## Density of states near the Fermi level and maximum atomic spin moment of point defects in crystals that contain vanadium

This page collects 7 point defects in crystals that contain vanadium together with their density of states near the Fermi level and maximum atomic spin moment, which we calculated with r2SCAN using VASP.

| crystal | crystal structure | defect | DOS within 0.4 eV of the Fermi level (states/eV per atom) | max. spin moment of an atom (μB) |
|---|---|---|---|---|
| Mg2VO4 | spinel | Sc-doped, cell of 28 atoms | 0.24 | 0.968 |
| TiVO4 | P-42_1m | Bi-doped, cell of 24 atoms | 0.14 | 1.003 |
| VO2 | rutile | 12.5% Se | 0.28 | 1.336 |
| VPt3 | I4/mmm | Au-doped, cell of 32 atoms | 0.81 | 1.391 |
| NbV3O8 | Cmmm | O vacancy (site 2 of 3), cell of 23 atoms | 0.30 | 1.721 |
| VCrSiC | R3m | 14.3% Ta | 0.57 | 2.718 |
| V2O3 | R-3c | 25% Mn | 0.51 | 4.284 |

V2O3 with 25% Mn shows the largest maximum atomic spin moment in this set, 4.284 μB, and Sc-doped Mg2VO4 the smallest, 0.968 μB. Sorting the table by maximum atomic spin moment shows the density of states near the Fermi level mostly rising with it, so crystals with a larger maximum atomic spin moment usually have a higher density of states near the Fermi level. The tendency does not hold for V2O3 with 25% Mn and Au-doped VPt3. Although the maximum atomic spin moment of V2O3 with 25% Mn is larger (4.284 μB against 1.391 μB), its density of states near the Fermi level is lower than that of Au-doped VPt3 (0.51 states/eV per atom against 0.81 states/eV per atom).